This table holds calculated values of maximum zone-centre phonon frequencies without LO shift for 11 crystals that contain indium. The calculations used PET-OMAD-S and were run in UPET 0.3.1. The mean atomic mass column is computed from the chemical formula alone.

```
crystal,structure,mean atomic mass (u),"max. phonon at Γ, no LO shift (cm⁻¹)"
InGeBiTe4,I-4m2,130,125
InBC,P6_3/mmc,46,972
InAuSb2,P3m1,139,170
Sc2InCuO4,P-6m2,42,712
Al2In3BN6,P3m1,41,1149
AlGa2InSb4,Pm,96,308
InGe2Sb3Te4Se4,Cm,104,179
YSc6InN8,Cmmm,37,657
InTe,I4/mcm,121,182
Ga3In2Sb2As3,Imm2,91,240
In7Au4Sn,P-43m,143,148
```

- The maximum zone-centre phonon frequency without LO shift spans from 125 cm⁻¹ for InGeBiTe4 to 1149 cm⁻¹ for Al2In3BN6.
- Crystals with a higher maximum zone-centre phonon frequency without LO shift mostly have a lower mean atomic mass.
- InBC and YSc6InN8 go against this tendency. InBC has the higher maximum zone-centre phonon frequency without LO shift (972 cm⁻¹ against 657 cm⁻¹), yet its mean atomic mass, 46 u, is higher than that of YSc6InN8, 37 u.
- Averaged over the 3 crystals that contain tellurium, the maximum zone-centre phonon frequency without LO shift is 162 cm⁻¹. The remaining crystals average 544 cm⁻¹.

Whether each of these crystals can actually be made is not settled by such calculations, and some are known only on paper.